# Minimum direct gaps across crystals that contain zinc

Let's look at 13 crystals that contain zinc. We use CP2K 2026.2 with LDA to calculate their minimum direct gaps, and the table sums them up. The geometry comes from another method: we relax each crystal structure with PBE before computing anything else. We don't compute the mean atomic mass. It follows directly from the chemical formula.

| crystal | mean atomic mass (u) | minimum direct gap (eV) |
|---|---|---|
| Mg7ZnO8 (P2/m) | 23 | 3.342 |
| MgZnAl4O8 (F-43m) | 23 | 4.174 |
| Mg4ZnO5 (R-3m) | 24 | 2.995 |
| Mg3ZnO4 (P2/m) | 25 | 2.473 |
| MgZnF4 (P-42_1m) | 28 | 4.665 |
| MgZnO2 (R3m) | 30 | 1.436 |
| TiZnO3 (R-3) | 32 | 2.981 |
| ZnF2 (rutile) | 34 | 3.170 |
| MgZn3O4 (Amm2) | 36 | 1.110 |
| Mg3Zn3P4 (P-43m) | 39 | 0.439 |
| ZnO (zinc blende) | 41 | 0.514 |
| ZnCd2SeS2 (P3m1) | 72 | 0.359 |
| Zn6Te5S (Cm) | 89 | 0.622 |

If we scan the minimum direct gap column, MgZnF4 comes out on top and ZnCd2SeS2 ends up at the bottom. If we compare any two crystals, the one with the larger minimum direct gap most often has the lower mean atomic mass. Compare ZnF2 with Mg3ZnO4. With 3.170 eV against 2.473 eV, ZnF2 has the larger minimum direct gap, yet its mean atomic mass of 34 u comes out higher than the 25 u we find for Mg3ZnO4.